## Data set of crystals of three elements: density of states near the Fermi level and net spin moment per atom

The density of states near the Fermi level and net spin moment per atom listed here for 16 crystals of three elements are calculated values. We obtained them with LDA in CP2K. The atomic positions and cell shapes were taken from a prior relaxation with PBEsol.

```
crystal,DOS within 0.2 eV of the Fermi level (states/eV per atom),net moment per atom (μB)
MgFe2O3 (I4/mmm),0.329,1.33
GaFeCo2 (Heusler),0.312,1.26
MgMnO2 (P4/mmm),0.291,0.85
LaMnZn2 (P4/mmm),0.759,0.84
MnNi3N (P4/mmm),0.989,0.80
VCo2Sn (Heusler),1.165,0.73
BiFeO3 (R3m),0.494,0.69
YMnSi (P4/nmm),0.763,0.64
LaFeO3 (cubic perovskite),0.431,0.60
LaMnSi (P4/nmm),0.805,0.60
MnAl3N (P4/mmm),0.529,0.58
V3Sb2Se3 (P-62m),0.798,0.45
FeCuSi2 (Pmn2_1),0.297,0.23
TiVFe2 (P4/mmm),0.923,0.18
Zn3CuO4 (Cm),0.310,0.12
AlFe2Sn (Heusler),0.949,0.10
```

The density of states near the Fermi level ranges from 0.291 states/eV per atom for MgMnO2 to 1.165 states/eV per atom for VCo2Sn. Within this set, there is no clear link between density of states near the Fermi level and net spin moment per atom. Compare GaFeCo2 and Zn3CuO4. Their densities of states near the Fermi level, 0.312 states/eV per atom and 0.310 states/eV per atom, are close, while their net spin moments per atom are not: 1.26 μB for GaFeCo2, 0.12 μB for Zn3CuO4. Averaging the density of states near the Fermi level over the 3 crystals that contain vanadium gives 0.962 states/eV per atom. The same average over the other crystals gives 0.558 states/eV per atom.